# Band gap and mean nearest-neighbour distance in a set of crystals of space group I4/mcm that contain oxygen

Using PBEsol in GPAW 26.7.0, the band gap and mean nearest-neighbour distance were calculated for 14 crystals of space group I4/mcm that contain oxygen, and these values make up the table below. The mean atomic mass is included for comparison, and it is obtained from the chemical formula rather than from the calculations.

```json
[
  {"crystal": "ZrPb3O5", "band gap (eV)": 1.5, "mean nearest-neighbour distance (Å)": 2.1940, "mean atomic mass (u)": 88},
  {"crystal": "Tl3SeO4F", "band gap (eV)": 2.7, "mean nearest-neighbour distance (Å)": 2.1570, "mean atomic mass (u)": 86},
  {"crystal": "TiPb3O5", "band gap (eV)": 1.6, "mean nearest-neighbour distance (Å)": 2.1265, "mean atomic mass (u)": 83},
  {"crystal": "SrBiNO2", "band gap (eV)": 0.0, "mean nearest-neighbour distance (Å)": 2.2324, "mean atomic mass (u)": 69},
  {"crystal": "SrHfO3", "band gap (eV)": 4.1, "mean nearest-neighbour distance (Å)": 2.1785, "mean atomic mass (u)": 63},
  {"crystal": "Ba3TiO5", "band gap (eV)": 2.6, "mean nearest-neighbour distance (Å)": 2.2183, "mean atomic mass (u)": 60},
  {"crystal": "BaZrO3", "band gap (eV)": 3.2, "mean nearest-neighbour distance (Å)": 2.2473, "mean atomic mass (u)": 55},
  {"crystal": "SrSbNO2", "band gap (eV)": 0.0, "mean nearest-neighbour distance (Å)": 2.1335, "mean atomic mass (u)": 51},
  {"crystal": "SrZrO3", "band gap (eV)": 3.7, "mean nearest-neighbour distance (Å)": 2.1829, "mean atomic mass (u)": 45},
  {"crystal": "ZrZnO3", "band gap (eV)": 0.7, "mean nearest-neighbour distance (Å)": 2.0914, "mean atomic mass (u)": 41},
  {"crystal": "K3SeO4F", "band gap (eV)": 4.1, "mean nearest-neighbour distance (Å)": 2.1228, "mean atomic mass (u)": 31},
  {"crystal": "Ca3TiO5", "band gap (eV)": 2.9, "mean nearest-neighbour distance (Å)": 2.0619, "mean atomic mass (u)": 28},
  {"crystal": "CaTiO3", "band gap (eV)": 2.4, "mean nearest-neighbour distance (Å)": 2.0383, "mean atomic mass (u)": 27},
  {"crystal": "Na3SeO4F", "band gap (eV)": 3.5, "mean nearest-neighbour distance (Å)": 2.0001, "mean atomic mass (u)": 26}
]
```

Crystals with a higher mean atomic mass tend to have a larger mean nearest-neighbour distance as well, although this is a general tendency and not a strict rule. One exception can be seen when comparing Tl3SeO4F with BaZrO3. Although Tl3SeO4F has the higher mean atomic mass (86 u against 55 u), its mean nearest-neighbour distance of 2.1570 Å is smaller than that of BaZrO3, which is 2.2473 Å.